**Transverse speed of sound and band gap in crystals of space group I-4, calculated values**

Values of transverse speed of sound and band gap for 14 crystals of space group I-4. They were calculated in CP2K 2026.2 with LDA. The column for mean atomic mass is not computed. It is taken from the chemical formula.

| crystal | transverse speed of sound (km/s) | band gap (eV) | mean atomic mass (u) |
|---|---|---|---|
| BPO4 | 4.64 | 7.73 | 17.6 |
| Si4GeSnC2 | 4.54 | 0.18 | 41.0 |
| Zn2SiGeP4 | 3.81 | 1.09 | 44.4 |
| BAsO4 | 3.35 | 4.92 | 25.0 |
| AlGa4As5 | 2.98 | 0.76 | 68.0 |
| Ga4Sb2AsP | 2.78 | 0.52 | 78.5 |
| ZnCuAgGeS4 | 2.50 | 0.35 | 54.7 |
| Cd2SiGeAs4 | 2.47 | 0.22 | 78.2 |
| ZnAlGaSe4 | 2.41 | 1.84 | 68.3 |
| BSbO4 | 2.21 | 2.75 | 32.8 |
| ZnCdSn2Sb4 | 1.99 | 0.00 | 112.8 |
| AlGaCdTe4 | 1.87 | 1.25 | 102.8 |
| CuAgHgSnSe4 | 1.66 | 0.00 | 100.8 |
| YInAg2S4 | 1.36 | 1.25 | 68.5 |

Transverse speed of sound and mean atomic mass tend to move in opposite directions. Where the transverse speed of sound is higher, the mean atomic mass is mostly lower. AlGa4As5 goes against this: its transverse speed of sound is higher than that of BSbO4 (2.98 km/s against 2.21 km/s), yet its mean atomic mass is higher (68.0 u against 32.8 u).

A further case runs against the trend. Ga4Sb2AsP has a higher transverse speed of sound than ZnAlGaSe4 (2.78 km/s and 2.41 km/s). Even so, the mean atomic mass of Ga4Sb2AsP is higher than that of ZnAlGaSe4 (78.5 u and 68.3 u). For transverse speed of sound, the top value is 4.64 km/s, for BPO4. The bottom value is 1.36 km/s, for YInAg2S4. The series BPO4 4.64 km/s, BAsO4 3.35 km/s, BSbO4 2.21 km/s replaces one element by the next one down its group. The transverse speed of sound decreases every time. Crystals that contain phosphorus number 3. On average their transverse speed of sound is 3.74 km/s. For the remaining crystals it is 2.49 km/s. Makeability is not shown here. Some entries are crystals that exist only on paper.